This brief covers 17 crystals that contain phosphorus. Their densities of states near the Fermi level were calculated with LDA (VWN), run in FLEUR MaX-R8.1. The crystal structures had been relaxed beforehand with PBE+D3(BJ). The mean atomic mass is fixed by the formula and does not depend on the calculations.

| crystal | DOS within 0.2 eV of the Fermi level (states/eV per atom) | mean atomic mass (u) |
|---|---|---|
| TaMoP2Cl2 (P-6m2) | 0.658 | 68 |
| MoPBr (P-6m2) | 0.867 | 69 |
| ScPTe2Se2 (P-6m2) | 0.660 | 82 |
| WP2 (I4/mmm) | 0.559 | 82 |
| WPCl (P-6m2) | 0.650 | 83 |
| AlAuPBr (R3m) | 0.292 | 84 |
| ReMoP2Br2 (P-6m2) | 0.629 | 84 |
| MoPI (P6_3mc) | 0.254 | 85 |
| ZrTiPTe2 (R3m) | 0.453 | 85 |
| AuSbPF (P3m1) | 0.530 | 92 |
| AlAuPI (R3m) | 0.366 | 95 |
| HfSnP2I2 (Pm) | 0.351 | 102 |
| TaSbP2I2 (P-6m2) | 0.455 | 103 |
| La2PI2 (P-3m1) | 0.366 | 113 |
| AuBiPF (P3m1) | 0.517 | 114 |
| Hg2PCl (P3m1) | 0.165 | 117 |
| BiPTe (P3m1) | 0.061 | 123 |

Values of density of states near the Fermi level range from 0.061 states/eV per atom for BiPTe to 0.867 states/eV per atom for MoPBr. Where the density of states near the Fermi level is higher, the mean atomic mass is mostly lower. Compare AuBiPF with MoPI: the density of states near the Fermi level is 0.517 states/eV per atom against 0.254 states/eV per atom, so higher for AuBiPF, while the mean atomic mass of AuBiPF is higher, 114 u against 85 u. Another exception is TaSbP2I2. Although it has a higher density of states near the Fermi level than AlAuPBr (0.455 states/eV per atom compared with 0.292 states/eV per atom), its mean atomic mass of 103 u is higher than the 84 u found for AlAuPBr. Averaged over the 4 crystals that contain molybdenum, the density of states near the Fermi level is 0.602 states/eV per atom. The remaining crystals average 0.417 states/eV per atom.